Using HSEsol in VASP, we calculated the band gaps of 20 crystals that contain sulfur, and the results are collected in the table below. Each structure had first been relaxed with PBEsol, a separate method from that used for the calculations themselves. Mean atomic masses come straight from the formulae rather than from the calculations.

\begin{tabular}{lrrr}
\hline
crystal & structure & mean atomic mass (u) & band gap (eV) \\
\hline
K2Li2TeS & Imma & 42.0 & 3.5 \\
K2HfSb2S6 & P-3 & 63.0 & 2.5 \\
GeSnTeS3 & P1 & 69.2 & 2.1 \\
HfTiSe2S2 & C2 & 74.7 & 2.0 \\
CdS & zinc blende & 72.2 & 2.0 \\
Zn4TeSe2S & Pm & 72.4 & 1.9 \\
Zn2Cd3TeSeS3 & P1 & 77.1 & 1.8 \\
Zn3Cd2SeS4 & R3m & 62.8 & 1.7 \\
LiGaS2 & R3m & 35.2 & 1.7 \\
ZrS2 & P4\_2/nmc & 51.8 & 1.5 \\
Li2WSnS6 & R3 & 50.9 & 1.2 \\
FeTeS & Pmn2\_1 & 71.8 & 1.2 \\
NiS & P4\_2/mmc & 45.4 & 1.2 \\
CdHgS2 & P-4m2 & 94.3 & 1.1 \\
Zn6TeSeS4 & P3m1 & 60.6 & 1.1 \\
Ga2Tl2TeSe2S & Fmm2 & 108.2 & 0.7 \\
CuAgGeS3 & Cm & 56.7 & 0.6 \\
HgS & wurtzite & 116.3 & 0.4 \\
Cr2CuS4 & spinel & 42.3 & 0.0 \\
Sn2TeS & Pm & 99.3 & 0.0 \\
\hline
\end{tabular}

- K2Li2TeS (42.0 u) and Cr2CuS4 (42.3 u) are a near match in mean atomic mass. In band gap, however, they stand well apart, at 3.5 eV and 0.0 eV.
- In this table, the band gap does not rise or fall in any consistent way with the mean atomic mass.
- Among the 3 crystals that contain lithium, the mean band gap comes to 2.1 eV, whereas the other crystals average 1.3 eV.